Density and minimum direct gap of crystals of space group I-42d

The density and minimum direct gap of 16 crystals of space group I-42d are tabulated below. I obtained them from calculations with r2SCAN, carried out in VASP.

\begin{tabular}{lrr}
\hline
crystal & density (g/cm³) & minimum direct gap (eV) \\
\hline
MgSiAs2 & 3.6 & 1.5 \\
AlAgTe2 & 5.3 & 1.7 \\
ScCuS2 & 3.4 & 1.5 \\
LiAlTe2 & 4.0 & 2.8 \\
BeSiN2 & 3.2 & 4.2 \\
CdZnS2 & 4.5 & 2.0 \\
NaInS2 & 3.2 & 2.5 \\
KGaS2 & 2.9 & 3.2 \\
AgGaS2 & 4.7 & 1.5 \\
NaGaS2 & 2.9 & 3.3 \\
Mg2TeS & 3.1 & 3.1 \\
Ga2SnTe & 5.3 & 0.3 \\
TiCdN2 & 5.6 & 2.9 \\
ZnSiAs2 & 4.7 & 1.4 \\
LiBO2 & 2.9 & 8.2 \\
NaInSe2 & 4.0 & 2.0 \\
\hline
\end{tabular}

- The minimum direct gap ranges from 0.3 eV for Ga2SnTe to 8.2 eV for LiBO2.
- In general, a higher density goes with a smaller minimum direct gap in this set, with some exceptions.
- I find that TiCdN2 and MgSiAs2 break the tendency. TiCdN2 has the higher density (5.6 g/cm³ to 3.6 g/cm³), while its minimum direct gap, 2.9 eV, is larger than that of MgSiAs2, 1.5 eV.
- The same happens with CdZnS2 and ScCuS2. Although CdZnS2 has the higher density (4.5 g/cm³ versus 3.4 g/cm³), its minimum direct gap is larger: 2.0 eV against 1.5 eV for ScCuS2.